### Crystals that contain sulfur: density of states near the Fermi level, volume per atom and density

Each row of the table belongs to one of 12 crystals that contain sulfur and gives density of states near the Fermi level, volume per atom and density, calculated with LDA in CP2K 2026.2.

\begin{tabular}{lrrrr}
\hline
crystal & structure & DOS within 0.2 eV of the Fermi level (states/eV per atom) & volume per atom (Å³) & density (g/cm³) \\
\hline
MgCd2Sn2S5 & Imm2 & 0.136 & 20.546 & 5.2 \\
Cd2SnPbS4 & Cmmm & 0.174 & 21.574 & 6.5 \\
TiS2 & CdI2 type & 0.210 & 17.263 & 3.6 \\
In2TeSeS & R3m & 0.232 & 24.788 & 6.3 \\
GeS2 & P6\_3/mmc & 0.375 & 17.415 & 4.3 \\
YS & rock salt & 0.415 & 19.698 & 5.1 \\
TlCu4S3 & P4/mmm & 0.439 & 16.340 & 7.0 \\
Ti2FeS4 & C2/m & 0.526 & 14.272 & 4.7 \\
NaMoS3 & cubic perovskite & 0.548 & 20.256 & 3.5 \\
CuS2 & R-3m & 0.558 & 15.274 & 4.6 \\
TiS & NiAs type & 0.584 & 13.935 & 4.8 \\
NiS & NiAs type & 0.608 & 12.335 & 6.1 \\
\hline
\end{tabular}

With 0.608 states/eV per atom, NiS has the highest density of states near the Fermi level in the table, while MgCd2Sn2S5 has the lowest, 0.136 states/eV per atom. The density of states near the Fermi level and the volume per atom tend to move in opposite directions: a crystal whose density of states near the Fermi level is higher usually has a smaller volume per atom. Compare NaMoS3 with TiS2: NaMoS3 has the higher density of states near the Fermi level, 0.548 states/eV per atom against 0.210 states/eV per atom, and still its volume per atom (20.256 Å³) is larger than that of TiS2 (17.263 Å³). The density of states near the Fermi level hardly separates NaMoS3 (0.548 states/eV per atom) from CuS2 (0.558 states/eV per atom). Their volume per atom, however, does: 20.256 Å³ for NaMoS3 and 15.274 Å³ for CuS2.

Compared with measurement, LDA usually underestimates volumes slightly and therefore overestimates densities slightly. Whether every crystal here can actually be made is not shown by these calculations. Some are known only on paper.